## Density and volume per atom of crystals of space group Amm2

The table lists density and volume per atom for 11 crystals of space group Amm2, calculated with PBE in VASP 6.6.1.

```
crystal      density (g/cm³)  volume per atom (Å³)
K4Bi2O5                 4.28                 23.07
Ca2NbFeO6               4.40                 12.27
ZrTiGe2O6               4.57                 13.82
Si2Sn3C3                5.02                 18.54
NbInGe2O6               5.05                 14.77
Sc6AlIn3N10             5.51                 11.77
YScSb4                  6.59                 26.09
NaTaO3                  6.62                 12.63
Zr3VCN3                 6.79                 11.58
NiPtGe                 12.78                 14.14
Ta3Nb4W2Mo             13.14                 17.42
```

In this set, density does not follow volume per atom in any clear way. For mass in u and volume per atom in Å³, density in g/cm³ is 1.6605 times the mean atomic mass divided by the volume per atom. The largest volume per atom belongs to YScSb4 (26.09 Å³), the smallest volume per atom to Zr3VCN3 (11.58 Å³).

Calculations like these say nothing on whether all the crystals can be made. Some of them exist only on paper.